## The density of states near the Fermi level, maximum shift of a host atom and defect formation energy of hydrogen interstitials

For 15 hydrogen interstitials, the density of states near the Fermi level, maximum shift of a host atom and defect formation energy were calculated with r2SCAN using the unnamed code, and the results are given in the following table.

\begin{tabular}{lrrrrr}
\hline
crystal & crystal structure & defect & DOS within 0.4 eV of the Fermi level (states/eV per atom) & max. shift of a host atom (Å) & defect formation energy (eV) \\
\hline
TaNbCo6 & P-6m2 & H interstitial, cell of 25 atoms & 0.8 & 0.0 & -0.13 \\
Ta8Pt & I4/mmm & H interstitial, cell of 28 atoms & 0.7 & 0.1 & -0.30 \\
Tl2Pt & I4/mcm & H interstitial, cell of 25 atoms & 0.4 & 0.3 & 0.42 \\
GaAlSb2 & C2/m & H interstitial, cell of 33 atoms & 0.4 & 0.2 & 0.64 \\
AlP & NiAs type & H interstitial, cell of 49 atoms & 0.1 & 0.2 & 0.91 \\
Nb2CN & P3m1 & H interstitial, cell of 37 atoms & 0.5 & 0.1 & -0.63 \\
Zr5C3N2 & R-3m & H interstitial, cell of 41 atoms & 0.2 & 0.1 & 1.14 \\
CaZnNiP2 & I-4m2 & H interstitial, cell of 26 atoms & 0.4 & 0.3 & 0.76 \\
NbMo2CN2 & P3m1 & H interstitial, cell of 25 atoms & 0.3 & 0.0 & 0.88 \\
Ba2TiNbO6 & P4/mmm & H interstitial, cell of 31 atoms & 0.2 & 0.1 & 1.50 \\
TiTaSi4 & Amm2 & H interstitial, cell of 31 atoms & 0.4 & 0.2 & 1.45 \\
Zr2Hf2TiN5 & R3m & H interstitial, cell of 41 atoms & 0.3 & 0.1 & 1.41 \\
VIr3 & Cu3Au type & H interstitial, cell of 33 atoms & 0.6 & 0.1 & 0.67 \\
Al4CuIr & R-3m & H interstitial, cell of 25 atoms & 0.3 & 0.1 & 0.41 \\
TiSi & Cmmm & H interstitial, cell of 33 atoms & 0.5 & 0.4 & 0.69 \\
\hline
\end{tabular}

No crystal in the table exceeded the H interstitial in Ba2TiNbO6 in defect formation energy (1.50 eV), and none fell below the H interstitial in Nb2CN (−0.63 eV). A lower density of states near the Fermi level was usually found in the crystals whose defect formation energy was higher. Compared with the H interstitial in Al4CuIr, the H interstitial in TiSi had a higher defect formation energy, 0.69 eV against 0.41 eV, and yet a higher density of states near the Fermi level, 0.5 states/eV per atom against 0.3 states/eV per atom, contrary to the tendency. Splitting the table gave a mean defect formation energy of 1.26 eV for the 4 crystals that contain titanium and of 0.43 eV for the others.

Only neutral defects were considered, and the reference for exchanged atoms was the pure elements.